## Sheets that contain selenium compared by band gap and electron affinity

The table below lists the band gap and electron affinity of 21 sheets that contain selenium, all calculated with r2SCAN+rVV10 in VASP. Keep in mind that the geometries come from a PBE+D3(BJ) relaxation carried out beforehand.

<table>
<tr><th>crystal</th><th>form</th><th>band gap (eV)</th><th>electron affinity (eV)</th></tr>
<tr><td>WMoSe4</td><td>single layer</td><td>1.6</td><td>3.8</td></tr>
<tr><td>GaSe</td><td>2 layers</td><td>1.9</td><td>3.8</td></tr>
<tr><td>WSe2</td><td>3 layers</td><td>1.2</td><td>3.9</td></tr>
<tr><td>MoSe2</td><td>single layer</td><td>1.7</td><td>3.9</td></tr>
<tr><td>GeAsSe</td><td>2 layers</td><td>2.0</td><td>3.9</td></tr>
<tr><td>MnBi2Te2Se2</td><td>2 layers</td><td>1.1</td><td>4.3</td></tr>
<tr><td>BiSb3Te5Se</td><td>2 layers</td><td>0.5</td><td>4.4</td></tr>
<tr><td>Sb2TeSe2</td><td>2 layers</td><td>0.6</td><td>4.6</td></tr>
<tr><td>Bi2TeSe2</td><td>single layer</td><td>1.5</td><td>4.7</td></tr>
<tr><td>Pt2SnSe6</td><td>2 layers</td><td>0.6</td><td>4.8</td></tr>
<tr><td>Bi2Se3</td><td>single layer</td><td>1.3</td><td>5.0</td></tr>
<tr><td>Bi2Se2S</td><td>2 layers</td><td>0.7</td><td>5.1</td></tr>
<tr><td>HfSe2</td><td>4 layers</td><td>0.7</td><td>5.1</td></tr>
<tr><td>HfSeS</td><td>3 layers</td><td>0.9</td><td>5.1</td></tr>
<tr><td>Hf2TeSe3</td><td>2 layers</td><td>0.1</td><td>5.1</td></tr>
<tr><td>ZrSe2</td><td>single layer</td><td>0.7</td><td>5.2</td></tr>
<tr><td>ZrHfSe4</td><td>3 layers</td><td>0.6</td><td>5.2</td></tr>
<tr><td>SnSe2</td><td>3 layers</td><td>0.9</td><td>5.3</td></tr>
<tr><td>GeSn2Se6</td><td>2 layers</td><td>0.5</td><td>5.6</td></tr>
<tr><td>ZrSeS</td><td>4 layers</td><td>0.4</td><td>5.9</td></tr>
<tr><td>TiSn3Se8</td><td>2 layers</td><td>0.4</td><td>5.9</td></tr>
</table>

Crystals with a larger electron affinity mostly have a smaller band gap, although this is a tendency rather than a strict rule. Compare SnSe2 with BiSb3Te5Se. Although SnSe2 has the larger electron affinity of the two (5.3 eV against 4.4 eV), its band gap of 0.9 eV is larger than the 0.5 eV of BiSb3Te5Se. Split the table into the 4 crystals that contain tin and the rest. The mean electron affinity is 5.4 eV in the first group and 4.6 eV in the second.